We computed the band gap on the k-point mesh and net spin moment per atom of 6 crystals of space group P2_1/c at the PBE+U level in VASP, and the table gathers the values. A gap below 0.1 eV counts as zero.

| crystal | gap on the k-point mesh (eV) | net moment per atom (μB) |
|---|---|---|
| Sr2GdAs2P4 | 0.00 | 0.842 |
| Sr2GdMoO6 | 1.31 | 0.800 |
| VSbO3F | 2.32 | 0.167 |
| Rb2KNiO3 | 1.80 | 0.000 |
| CoWO3F | 2.08 | 0.000 |
| Cs2Li4Fe2O5 | 2.36 | 0.000 |

Crystals with a larger band gap on the k-point mesh mostly show a smaller net spin moment per atom, although not every pair need follow this. One departure concerns VSbO3F and Rb2KNiO3. With 2.32 eV, VSbO3F has a larger band gap on the k-point mesh than Rb2KNiO3 with 1.80 eV, but its net spin moment per atom is larger: 0.167 μB compared with 0.000 μB.